## A look at the net spin moment per atom, ionisation energy, mean nearest-neighbour distance and electron affinity of single layers

Here are 6 single layers, each with its net spin moment per atom, ionisation energy, mean nearest-neighbour distance and electron affinity. None of these numbers is measured. They come from rev-vdW-DF2 calculations that I ran in VASP.

| crystal | net moment per atom (μB) | ionisation energy (eV) | mean nearest-neighbour distance (Å) | electron affinity (eV) |
|---|---|---|---|---|
| CrPS4 | 0.5 | 5.86 | 2.1139 | 5.19 |
| CrAgP2Se6 | 0.3 | 5.60 | 2.3271 | 4.66 |
| Ag2ReCl6 | 0.3 | 6.39 | 2.4412 | 5.74 |
| MnCdCl4 | 0.8 | 6.56 | 2.5588 | 4.68 |
| CrBrO | 1.0 | 5.41 | 2.1402 | 4.91 |
| CrSBr | 1.0 | 5.97 | 2.4211 | 5.50 |

The mean nearest-neighbour distances range from 2.1139 Å for CrPS4 up to 2.5588 Å for MnCdCl4. The mean nearest-neighbour distance and the ionisation energy largely move in step: the larger the one, the higher the other, as a rule. The tendency does not hold for CrAgP2Se6 compared with CrPS4. Although the mean nearest-neighbour distance of CrAgP2Se6 is larger (2.3271 Å against 2.1139 Å), its ionisation energy, 5.60 eV, is lower than the 5.86 eV of CrPS4.